## Results for crystals that contain niobium: formation energy, volume per atom and maximum atomic spin moment

For 9 crystals that contain niobium, the table gives the formation energy, volume per atom and maximum atomic spin moment. The values come from calculations with PBE+U, carried out in VASP.

```
crystal              formation energy (eV/atom)  volume per atom (Å³)  max. spin moment of an atom (μB)
ScNb2Ni2O9 (Cmc2_1)                      -2.473                 12.67                               1.7
Nb2ZnNi2O8 (C2/c)                        -2.262                 11.40                               1.8
HfNb2NiO8 (P2)                           -2.991                 11.89                               1.8
Ca2NbCrO6 (P2_1/m)                       -3.103                 12.00                               2.9
Rb2Nb4Fe2O13 (C2/m)                      -2.681                 15.07                               3.7
Nb4Mn3O13 (Cm)                           -2.619                 15.29                               4.6
EuTa2Nb4O16 (Amm2)                       -3.196                 13.39                               6.7
Eu5Nb4O15 (P-3m1)                        -3.254                 13.83                               6.7
Gd3NbO7 (C222_1)                         -3.682                 14.27                               6.8
```

The formation energy and the maximum atomic spin moment broadly run in opposite directions. Nb4Mn3O13 and HfNb2NiO8 form an exception. The formation energy of Nb4Mn3O13 (-2.619 eV/atom) is higher than that of HfNb2NiO8 (-2.991 eV/atom). Even so, the maximum atomic spin moment of Nb4Mn3O13 (4.6 μB) is larger than that of HfNb2NiO8 (1.8 μB).

Averaged over the 3 crystals that contain nickel, the formation energy is -2.575 eV/atom. For the remaining crystals the mean is -3.089 eV/atom. Among these crystals, Nb2ZnNi2O8 reaches the highest formation energy. The crystal with the lowest formation energy is Gd3NbO7. These calculations say nothing about whether every crystal listed can be made. A few exist only on paper.